Computed substitution energy and distance to the site's neighbours for point defects in crystals that contain tin

Below are 10 point defects in crystals that contain tin with their substitution energy and distance to the site's neighbours, each calculated with r2SCAN+D3(BJ) using GPAW 26.7.0.

| crystal | crystal structure | defect | substitution energy (eV) | mean distance to neighbours (Å) |
|---|---|---|---|---|
| TiSnS4 | P-3m1 | In-doped, cell of 24 atoms | 3.65 | 2.5907 |
| PtSnSe2S2 | P3m1 | Nb-doped, cell of 24 atoms | -1.37 | 2.5492 |
| GeSnSe3S | P3m1 | P-doped, cell of 24 atoms | 1.64 | 2.4332 |
| SnSe2 | CdI2 type | Bi-doped, cell of 27 atoms | 1.86 | 2.8425 |
| MoSnS4 | P-6m2 | Bi-doped, cell of 24 atoms | 1.59 | 2.6491 |
| Sn2SeS3 | P3m1 | P-doped, cell of 24 atoms | 2.05 | 2.6110 |
| SnS2 | P6_3mc | Te-doped, cell of 54 atoms | 1.87 | 2.6508 |
| ZrSnSe4 | P-3m1 | Bi-doped, cell of 24 atoms | 1.06 | 2.8240 |
| TiSnSeS3 | P3m1 | Bi-doped, cell of 24 atoms | 1.96 | 2.9749 |
| WSnSeS3 | P3m1 | Br-doped, cell of 24 atoms | 1.05 | 2.6404 |

Of all entries, Bi-doped TiSnSeS3 has the largest distance to the site's neighbours (2.9749 Å) and P-doped GeSnSe3S the smallest distance to the site's neighbours (2.4332 Å). No clear pattern connects the substitution energies in this table with the distances to the site's neighbours.